Table of electron affinity, ionisation energy and minimum direct gap for films with (100) faces

The following table holds results for 9 films with (100) faces, namely their electron affinity, ionisation energy and minimum direct gap. These were computed with HSE06@PBE in GPAW 26.7.0. Before these calculations, the structures had been relaxed with a different method, PBEsol.

| crystal | crystal structure | film | electron affinity (eV) | ionisation energy (eV) | minimum direct gap (eV) |
|---|---|---|---|---|---|
| NbNO(100) | I4_1md | 5.9 Å | 4.33 | 7.0 | 2.672 |
| Ba2CdAs2(100) | Cmc2_1 | 6.8 Å | 2.57 | 3.8 | 1.337 |
| PbClF(100) | P4/nmm | 6.1 Å | 2.63 | 7.0 | 4.522 |
| LiGaS2(100) | Pmn2_1 | 5.7 Å | 3.63 | 6.9 | 3.360 |
| SiO2(100) | P4_12_12 | 7.6 Å | 1.82 | 9.4 | 7.569 |
| Hf2SeO3(100) | – | 10 Å, Se at the surface | 4.40 | 6.1 | 1.734 |
| RbGeCl3(100) | P2_1/m | 21.9 Å | 1.80 | 6.4 | 4.665 |
| Al5As4P(100) | I-4 | 13.4 Å | 4.22 | 5.0 | 0.959 |
| Rb2S3(100) | Cmc2_1 | 14.7 Å | 2.76 | 5.2 | 2.436 |

In this table, a higher ionisation energy mostly goes along with a larger minimum direct gap. This does not hold for NbNO(100) and RbGeCl3(100). Although NbNO(100) has the higher ionisation energy of the two (7.0 eV against 6.4 eV), its minimum direct gap is smaller, at 2.672 eV against 4.665 eV.